For 6 crystals of four elements, the table gives the density, volume per atom and band gap as calculated with LC-ωPBE in the unnamed plane-wave code. The mean atomic mass comes from the formula alone, not from the calculations.

| crystal | structure | density (g/cm³) | mean atomic mass (u) | volume per atom (Å³) | band gap (eV) |
|---|---|---|---|---|---|
| Sr2ZrPdO6 | Fm-3m | 6.115 | 46.9 | 12.73 | 8.802 |
| Ba2LaNbO6 | C2/m | 6.261 | 60.2 | 15.98 | 10.095 |
| BaSrLi2Bi2 | P-3m1 | 5.956 | 109.5 | 30.52 | 4.929 |
| BaCaLi2Bi2 | P-3m1 | 5.894 | 101.5 | 28.61 | 4.517 |
| Ba2ZrPdO6 | Fm-3m | 7.051 | 56.8 | 13.38 | 8.422 |
| ZnAg2SnS4 | I-4 | 4.891 | 66.0 | 22.41 | 6.765 |

Every crystal holds the same rank in the volume per atom as in the mean atomic mass.